The ionisation energy and electron affinity of films that contain oxygen

Below are calculated values for 16 films that contain oxygen. The table gives the ionisation energy and electron affinity, computed with r2SCAN in VASP. The structures used here were relaxed with PBEsol before these calculations were made.

```
crystal         crystal structure                    film  ionisation energy (eV)  electron affinity (eV)
TiGeO4(010)                  Cmmm                  12.9 Å                     8.2                    6.42
La2YCu3O6(110)               C2/m                   7.2 Å                     4.1                    1.41
CO2(0001)                  P3_121                   6.1 Å                     9.7                    3.95
Si2N2O(010)                Cmc2_1                   5.5 Å                     6.6                    3.50
Ta2O5(001)                   C2/c                  13.4 Å                     8.8                    5.68
LaNbSi2O8(100)              I-4m2                   3.4 Å                     7.0                    5.35
CdO(110)              zinc blende                   9.0 Å                     5.8                    5.09
Gd2O3(0001)                 P-3m1                  11.7 Å                     6.1                    1.98
ZrTiO4(100)                  C2/m                  10.1 Å                     6.2                    3.83
CuBiTeO(100)               P4/nmm                   4.0 Å                     3.7                    3.66
LaYO3(010)                      –  8 Å, La at the surface                     4.4                    1.00
WO3(101)                   P4/ncc                   6.6 Å                     8.8                    6.17
NaMoO2(11-20)                R-3m                   5.7 Å                     1.9                    1.83
LiVO2(11-20)                 R-3m                   8.3 Å                     3.1                    3.02
AlHO2(010)                   Pnma                   5.7 Å                     7.5                    2.38
BaSeO3(010)                P2_1/m                   8.5 Å                     6.2                    2.24
```

The electron affinity ranges from 1.00 eV for LaYO3(010) to 6.42 eV for TiGeO4(010). The electron affinity and the ionisation energy tend to rise together. A larger electron affinity usually comes with a higher ionisation energy. An exception to the trend: CdO(110) has a larger electron affinity than AlHO2(010) (5.09 eV against 2.38 eV), but a lower ionisation energy (5.8 eV against 7.5 eV). Likewise, CuBiTeO(100) and Gd2O3(0001) run against the tendency. For CuBiTeO(100), the electron affinity is 3.66 eV and the ionisation energy is 3.7 eV. For Gd2O3(0001), the values are 1.98 eV and 6.1 eV. So CuBiTeO(100) has the larger electron affinity but the lower ionisation energy.